Here the density and minimum direct gap of 7 crystals of three elements are shown. Each value was calculated in VASP 6.6.1, with PBEsol as the method.

```
crystal,density (g/cm³),minimum direct gap (eV)
Sc3Ga2N5 (I4/mmm),5.4,0.322
Cd5Se4S (R3m),5.5,0.498
CuAgS (Pnma),6.6,0.555
YAlSe3 (R-3c),5.3,0.693
HfGe3O8 (Amm2),7.0,1.859
LaAgF4 (P-6m2),6.9,2.446
PbS2O5 (P2_1/c),5.0,3.662
```

No clear relation between minimum direct gap and density can be seen in this table. The minimum direct gap ranges from 0.322 eV for Sc3Ga2N5 to 3.662 eV for PbS2O5.